### Comparison of point defects in crystals that contain aluminium by gap between filled and empty levels and defect formation energy

The table lists gap between filled and empty levels and defect formation energy for 6 point defects in crystals that contain aluminium, calculated with PBEsol in GPAW 26.7.0.

| crystal | crystal structure | defect | gap between filled and empty levels (eV) | defect formation energy (eV) |
|---|---|---|---|---|
| Al4As3P | Pmm2 | Al-on-P antisite, −2.4% biaxial strain in the (001) plane, cell of 32 atoms | 0.000 | 4.2 |
| Al2InP3 | Imm2 | P vacancy (next to 3 Al and 1 In), cell of 29 atoms | 0.000 | 3.8 |
| AlIn2N3 | Cmc2_1 | In-on-Al antisite, cell of 36 atoms | 0.788 | 3.3 |
| GaAlSb2 | P3m1 | Sb vacancy (site 2 of 6), cell of 35 atoms | 0.000 | 2.7 |
| Al3As2P | I-4m2 | P-on-Al antisite (next to 4 As), cell of 30 atoms | 0.111 | 2.6 |
| AlGaAg2S4 | I-4 | Al-on-Ga antisite, cell of 32 atoms | 1.398 | −1.0 |

Crystals that contain phosphorus (3 in the table) average 0.037 eV in gap between filled and empty levels, against 0.729 eV for the others. As a rule, where the gap between filled and empty levels is larger, the defect formation energy is lower. Not every pair follows the rule. The gap between filled and empty levels of the In-on-Al antisite in AlIn2N3 is larger than that of the Sb vacancy in GaAlSb2, 0.788 eV against 0.000 eV, yet its defect formation energy, 3.3 eV, is higher than that of the Sb vacancy in GaAlSb2, 2.7 eV.